# Table of band gap, shear modulus and lattice parameter c for crystals of space group P4/nmm that contain nitrogen

The table below lists 9 crystals of space group P4/nmm that contain nitrogen with their band gap, shear modulus and lattice parameter c, all calculated with PBE in VASP 6.6.1.

```
crystal  band gap (eV)  shear modulus (GPa)   c (Å)
TaVN             0.000                150.8  7.4629
HfTiN2           0.000                163.3  8.8316
TaNbN            0.000                106.3  8.0250
TaRuN            0.000                151.5  7.9810
ScInN2           0.545                112.3  9.2436
YInN2            0.740                 98.5  9.4202
SrTiN2           0.814                 51.1  7.7581
InAlN2           1.431                 92.5  8.8356
BaZnNF           1.552                 23.5  9.0001
```

There is a tendency for the band gap to be smaller where the shear modulus is higher. ScInN2 has a higher shear modulus than TaNbN (112.3 GPa vs. 106.3 GPa), yet the band gap of ScInN2 is larger: 0.545 eV vs. 0.000 eV. HfTiN2 has the highest shear modulus in the table at 163.3 GPa, and BaZnNF the lowest shear modulus at 23.5 GPa.